**Crystals of space group Cmmm that contain oxygen and their calculated mean nearest-neighbour distance, density, lattice parameter b and band gap**

The table below lists the mean nearest-neighbour distance, density, lattice parameter b and band gap of 8 crystals of space group Cmmm that contain oxygen. All values were calculated with revTPSS in VASP 6.6.1.

```json
[
  {"crystal": "ZrHfO4", "mean nearest-neighbour distance (Å)": 2.092, "density (g/cm³)": 7.237, "b (Å)": 6.882, "band gap (eV)": 3.7},
  {"crystal": "SiGeO4", "mean nearest-neighbour distance (Å)": 1.816, "density (g/cm³)": 5.191, "b (Å)": 6.163, "band gap (eV)": 2.9},
  {"crystal": "HfSnO4", "mean nearest-neighbour distance (Å)": 2.081, "density (g/cm³)": 8.024, "b (Å)": 6.853, "band gap (eV)": 2.4},
  {"crystal": "HfTiO4", "mean nearest-neighbour distance (Å)": 1.998, "density (g/cm³)": 6.939, "b (Å)": 6.712, "band gap (eV)": 2.2},
  {"crystal": "HfSiSn2O8", "mean nearest-neighbour distance (Å)": 1.922, "density (g/cm³)": 7.035, "b (Å)": 6.622, "band gap (eV)": 2.2},
  {"crystal": "MgZnO2", "mean nearest-neighbour distance (Å)": 1.957, "density (g/cm³)": 4.029, "b (Å)": 7.820, "band gap (eV)": 2.0},
  {"crystal": "HfSiO4", "mean nearest-neighbour distance (Å)": 1.853, "density (g/cm³)": 7.333, "b (Å)": 6.531, "band gap (eV)": 1.9},
  {"crystal": "ZrSiO4", "mean nearest-neighbour distance (Å)": 1.858, "density (g/cm³)": 4.865, "b (Å)": 6.584, "band gap (eV)": 1.5}
]
```

Of all crystals in the table, ZrHfO4 has the largest mean nearest-neighbour distance, at 2.092 Å, and SiGeO4 the smallest, at 1.816 Å. Crystals with a larger mean nearest-neighbour distance tend to have a larger lattice parameter b as well. The tendency does not hold for HfSnO4 compared with MgZnO2. With 2.081 Å its mean nearest-neighbour distance is larger than the 1.957 Å of MgZnO2, while its lattice parameter b of 6.853 Å is smaller than 7.820 Å.